This table collects calculated ionisation energy and electron affinity for 13 single layers. The calculations were carried out in VASP with rSCAN. Prior to the calculations reported here, each structure was relaxed with PBEsol.

\begin{tabular}{lrr}
\hline
crystal & ionisation energy (eV) & electron affinity (eV) \\
\hline
NbReW2S8 & 5.7 & 4.54 \\
SnO2 & 8.8 & 5.45 \\
WMoS4 & 6.1 & 4.12 \\
WMoSe4 & 5.4 & 3.78 \\
WMoTe4 & 5.0 & 3.68 \\
WMo2Te2S4 & 5.4 & 3.79 \\
NbReMo2S8 & 5.8 & 4.58 \\
CrFeBr6 & 7.0 & 6.01 \\
Zr3Se2S4 & 6.3 & 5.28 \\
PtSnS4 & 6.4 & 4.94 \\
Bi3SbTe6 & 5.4 & 4.27 \\
GaSe & 6.1 & 3.71 \\
WMo2Se2S4 & 5.9 & 4.00 \\
\hline
\end{tabular}

- There is a general tendency for the ionisation energy to be higher where the electron affinity is larger.
- Bi3SbTe6 and GaSe are a case where the tendency fails, since Bi3SbTe6 has the larger electron affinity (4.27 eV compared with 3.71 eV) but an ionisation energy that is lower (5.4 eV compared with 6.1 eV).
- Likewise, NbReMo2S8 has a larger electron affinity than WMoS4 (4.58 eV and 4.12 eV respectively), but the ionisation energy of NbReMo2S8 is lower, with 5.8 eV against 6.1 eV.